We ran PET-MAD-S 1.6+D3(BJ) calculations in UPET for 11 crystals of space group R3m. The table shows the resulting lattice parameter a, shear modulus and elastic constant C13.

```
crystal      a (Å)  shear modulus (GPa)  C13 (GPa)
AlGa4N5     3.1531               115.43       83.1
Y2Sc3Al2N7  3.1623               143.13       76.8
Si4SnC5     3.1728               149.74       62.4
Zn2Hg2SeS3  4.0103                19.40       45.1
ZnAlPS      3.8287                41.93       41.9
Mg7Se3S4    4.0762                18.67       36.9
Hg2TeSe     4.4880                11.64       32.2
Ga6InAs7    4.0321                38.04       30.3
Al4GaSb5    4.3423                26.68       28.6
AlGa3TlSb5  4.3914                24.19       26.6
MoSeS       3.2345                37.16        8.0
```

AlGa4N5 has the highest elastic constant C13 in the table, with 83.1 GPa. MoSeS has the lowest elastic constant C13, with 8.0 GPa. Compare the lattice parameter a and elastic constant C13 columns. Mostly, where the lattice parameter a is larger, the elastic constant C13 is lower. Not all crystals follow it. Mg7Se3S4 has a larger lattice parameter a than MoSeS, 4.0762 Å versus 3.2345 Å. Its elastic constant C13, however, is higher: 36.9 GPa versus 8.0 GPa.